The distance to the site's neighbours, change in volume per atom and maximum atomic spin moment in this table were calculated for 10 point defects in crystals that contain germanium with r2SCAN. The calculations were run in the unnamed code.

| crystal | crystal structure | defect | mean distance to neighbours (Å) | change in volume (%) | max. spin moment of an atom (μB) |
|---|---|---|---|---|---|
| Li2GeO3 | Cmc2_1 | Cl-doped, cell of 36 atoms | 2.3148 | 5.480 | 0.15 |
| ZrGeO4 | P4/nbm | In-doped, cell of 24 atoms | 2.0476 | 4.239 | 0.11 |
| Cu2GeO4 | I4_1/amd | Ag-doped, cell of 28 atoms | 2.1124 | 2.982 | 0.69 |
| GeSnSeS3 | P1 | Br-doped, cell of 36 atoms | 2.7320 | 2.203 | 0.16 |
| SiGeO4 | Cmmm | Ag-doped, −1.5% biaxial strain in the (001) plane, cell of 48 atoms | 1.9878 | 1.923 | 0.33 |
| Ge2SnO6 | C2 | Bi-doped, cell of 36 atoms | 2.1093 | 1.329 | 0.20 |
| ZnCu2GeS4 | I-42m | 3.12% Cl | 2.5288 | 0.882 | 0.20 |
| MgZnGe2O6 | R3 | N-doped, cell of 40 atoms | 1.9732 | 0.581 | 0.60 |
| MnGaGe | P4/nmm | As-doped, cell of 24 atoms | 2.7308 | 0.045 | 3.42 |
| GeO2 | P4_12_12 | Ni-doped, cell of 24 atoms | 1.7857 | -0.135 | 2.10 |

As a rule, though with some exceptions, the crystals with the larger maximum atomic spin moments have the smaller changes in volume per atom. For Ag-doped Cu2GeO4 (maximum atomic spin moment 0.69 μB, change in volume per atom 2.982 %) and ZnCu2GeS4 with 3.12% Cl (maximum atomic spin moment 0.20 μB, change in volume per atom 0.882 %), the tendency fails: the larger maximum atomic spin moment belongs to Ag-doped Cu2GeO4, yet its change in volume per atom is larger.